Crystals that contain indium: elastic constant C12 and volume per atom

The elastic constant C12 and volume per atom given here for 8 crystals that contain indium are computed values. They come from PET-MAD-S 1.6 calculations carried out with UPET.

```json
[
  {"crystal": "InC (rock salt)", "C12 (GPa)": 88, "volume per atom (Å³)": 13.70},
  {"crystal": "LiIn2Rh (Heusler)", "C12 (GPa)": 85, "volume per atom (Å³)": 16.83},
  {"crystal": "Lu2InN3 (I4/mmm)", "C12 (GPa)": 59, "volume per atom (Å³)": 12.95},
  {"crystal": "AlIn6P7 (R3m)", "C12 (GPa)": 46, "volume per atom (Å³)": 24.93},
  {"crystal": "In6Au2Sn (P-3m1)", "C12 (GPa)": 44, "volume per atom (Å³)": 25.70},
  {"crystal": "Al2Ga2InAs5 (R3m)", "C12 (GPa)": 39, "volume per atom (Å³)": 23.95},
  {"crystal": "GaInAs2 (P-4m2)", "C12 (GPa)": 23, "volume per atom (Å³)": 25.57},
  {"crystal": "RbSrInP2 (P-4m2)", "C12 (GPa)": 22, "volume per atom (Å³)": 37.38}
]
```

- The elastic constant C12 of InC is the highest in this set, at 88 GPa. At the other end, RbSrInP2 has an elastic constant C12 of 22 GPa.
- There is an inverse tendency between volume per atom and elastic constant C12. Crystals with a larger volume per atom mostly show a lower elastic constant C12.
- An example against the trend is InC. Its volume per atom of 13.70 Å³ exceeds the 12.95 Å³ of Lu2InN3. Its elastic constant C12 of 88 GPa is nonetheless higher than that of Lu2InN3, which is 59 GPa.